### Sheets that contain sulfur compared by mean nearest-neighbour distance and interlayer binding energy

This table holds 9 sheets that contain sulfur. Each row gives the mean nearest-neighbour distance and interlayer binding energy, calculated with PET-OMAD-S+D3(BJ) in UPET 0.3.1.

\begin{tabular}{lrrr}
\hline
crystal & form & mean nearest-neighbour distance (Å) & binding energy of the two layers (J/m²) \\
\hline
MoTeS & parallel, S over Mo & 2.4955 & 1.0831 \\
WTeS & turned 180°, S over W & 2.5048 & 1.0643 \\
MoS2 & parallel, S over S & 2.3804 & 0.5953 \\
SnS2 & parallel, S over Sn & 2.5585 & 0.4696 \\
In2SeS & parallel, S over a hollow & 2.5680 & 0.4643 \\
SiSeS & parallel, Se over S & 2.3512 & 0.3456 \\
Bi2S3 & turned 180°, S over S & 2.7447 & 0.3262 \\
GaS & parallel, S over S & 2.3161 & 0.2985 \\
GaInS2 & turned 180°, S over S & 2.4169 & 0.2967 \\
\hline
\end{tabular}

The interlayer binding energy neither rises nor falls in any clear way with the mean nearest-neighbour distance here. The mean nearest-neighbour distance of Bi2S3 is 2.7447 Å. This is the largest value here. The smallest value belongs to GaS, at 2.3161 Å.